**Maximum zone-centre phonon frequency without LO shift, formation energy, bulk modulus and shear modulus of crystals of space group Pmc2_1 that contain silicon**

PBE calculations with VASP were performed for 7 crystals of space group Pmc2_1 that contain silicon, and the resulting maximum zone-centre phonon frequency without LO shift, formation energy, bulk modulus and shear modulus are given in the table.

```
crystal,"max. phonon at Γ, no LO shift (cm⁻¹)",formation energy (eV/atom),bulk modulus (GPa),shear modulus (GPa)
Ti2NiPtSi2,411.87,-0.94,180,101
CoPtSi2,424.80,-0.64,187,95
PdPtSi2,377.92,-0.60,162,68
NiIrSi2,424.10,-0.60,185,77
Pd2SiGe,333.58,-0.47,135,47
Ni2SiGe,365.75,-0.38,149,70
CoAuSi2,379.53,-0.24,148,67
```

A higher formation energy is generally accompanied by a lower shear modulus, although the trend is not strict. An exception is provided by Ni2SiGe and PdPtSi2: Ni2SiGe has the higher formation energy (−0.38 eV/atom against −0.60 eV/atom), yet its shear modulus is higher (70 GPa against 68 GPa).